Below you'll find 7 crystals that contain calcium with their elastic constant C12, volume per atom and elastic constant C11. These are calculated values. The method was PET-OMAD-S+D3(BJ), run in UPET 0.3.1.

| crystal | structure | C12 (GPa) | volume per atom (Å³) | C11 (GPa) |
|---|---|---|---|---|
| CaTiO3 | cubic perovskite | 96.7 | 11.10 | 377 |
| Ca3Ag3Sb2As | P-62m | 43.2 | 21.60 | 113 |
| CaCl2 | fluorite | 19.2 | 23.35 | 98 |
| SrCaPBr | P4/mmm | 50.5 | 26.03 | 84 |
| CaAl2S4 | spinel | 95.8 | 20.12 | 82 |
| SrCaAsBr | P4/mmm | 40.8 | 27.04 | 66 |
| Ca2BrCl3 | P-6m2 | 34.0 | 33.09 | 34 |

The elastic constant C11 ranges from 34 GPa for Ca2BrCl3 to 377 GPa for CaTiO3. Elastic constant C11 and volume per atom mostly move in opposite directions. Where the elastic constant C11 is higher, the volume per atom is usually smaller. CaCl2 and CaAl2S4 go against this. CaCl2 has the higher elastic constant C11, 98 GPa against 82 GPa. Yet its volume per atom is larger, 23.35 Å³ against 20.12 Å³. 3 crystals in the table contain bromine. Their mean elastic constant C11 is 61 GPa, against 168 GPa for the others.